The volume per atom, density of states near the Fermi level and Fermi velocity of 11 crystals that contain carbon are listed in the table below. All values were calculated at the PBE level with GPAW.

```
crystal  structure  volume per atom (Å³)  DOS within 0.2 eV of the Fermi level (states/eV per atom)  mean Fermi velocity (×10⁵ m/s)
CrC      rock salt                  8.65                                                       0.98                           2.525
HfTaC         P3m1                 15.10                                                       0.95                           2.924
TaVSiC         R3m                 13.00                                                       0.90                           3.470
Sc2C         P-3m1                 18.03                                                       0.90                           2.100
MoC      rock salt                 10.40                                                       0.65                           5.708
HfGeSnC       Pmm2                 21.13                                                       0.52                           4.185
VMoC          P3m1                 11.78                                                       0.50                           4.498
YCoC2         Amm2                 12.06                                                       0.40                           2.306
PbC3         P-4m2                 12.24                                                       0.37                           6.544
TiTaC2       P-6m2                 12.69                                                       0.30                           5.811
TaAlSiC        R3m                 13.35                                                       0.27                           6.349
```

The largest volume per atom in the table is found for HfGeSnC (21.13 Å³), and the smallest for CrC (8.65 Å³). Within this set, the Fermi velocity and the volume per atom appear to be unrelated.